We collect here the lattice parameter a and formation energy of 9 crystals of space group P6_422. Each value was computed with PBE using Quantum ESPRESSO 7.5.

```
crystal  a (Å)  formation energy (eV/atom)
CO2      4.280                       -0.56
CrSi2    4.406                       -0.35
NbCu2    4.608                        0.21
WSi2     4.613                       -0.27
TaSi2    4.807                       -0.48
NbSi2    4.813                       -0.56
SiO2     5.107                       -2.79
BSbO4    5.164                       -1.40
GeO2     5.427                       -1.54
```

Across the table, the formation energy is highest for NbCu2 and lowest for SiO2. The two values are 0.21 eV/atom and -2.79 eV/atom. Crystals with a higher formation energy tend to have a smaller lattice parameter a. The trend does not hold for WSi2 relative to CO2. The formation energy is higher for WSi2 (-0.27 eV/atom) than for CO2 (-0.56 eV/atom). The lattice parameter a of WSi2 (4.613 Å) is nonetheless larger than that of CO2 (4.280 Å). Averaged over the 4 crystals that contain oxygen, the formation energy is -1.57 eV/atom. For the rest of the table the mean is -0.29 eV/atom. In the series CO2 -0.56 eV/atom, SiO2 -2.79 eV/atom, GeO2 -1.54 eV/atom, one element moves down a group while the rest stays fixed. The formation energy does not change in one direction along it.